Change in volume per atom and distance to the site's neighbours of point defects in crystals that contain sulfur

Each row of the table is one of 9 point defects in crystals that contain sulfur. The columns give the change in volume per atom and distance to the site's neighbours from MACE-MPA-0+D3(BJ) calculations. MACE was used for all of them.

```
crystal     crystal structure                      defect  change in volume (%)  mean distance to neighbours (Å)
PtSnS4                   P3m1   P-doped, cell of 24 atoms                  0.79                             2.37
In2SeS                  P-6m2                    6.25% Hg                  0.31                             2.73
ZrHf2SeS5                P3m1                     12.5% V                 -1.57                             2.48
ZrHf3Se3S5                 Pm   I-doped, cell of 24 atoms                  3.10                             2.95
MoSeS                     R3m                    14.3% Sb                  1.44                             2.74
WSeS                      R3m  Cl-doped, cell of 36 atoms                  0.55                             2.48
MoTeS                  P6_3mc   P-doped, cell of 24 atoms                 -0.25                             2.40
ZnS                    P6_3mc  Te-doped, cell of 48 atoms                  1.59                             2.54
Sn3SeS5                  P3m1  Te-doped, cell of 36 atoms                  1.80                             2.85
```

Crystals with a larger change in volume per atom mostly have a larger distance to the site's neighbours as well. This is a tendency, not a strict rule. One exception is P-doped PtSnS4 against ZrHf2SeS5 with 12.5% V. P-doped PtSnS4 has the larger change in volume per atom (0.79 % against -1.57 %). Yet its distance to the site's neighbours is smaller: 2.37 Å against 2.48 Å. The range of the distance to the site's neighbours runs from 2.37 Å for P-doped PtSnS4 to 2.95 Å for I-doped ZrHf3Se3S5. Consider the 6 crystals that contain selenium. Their distance to the site's neighbours averages 2.71 Å. For all other crystals, the average is 2.44 Å.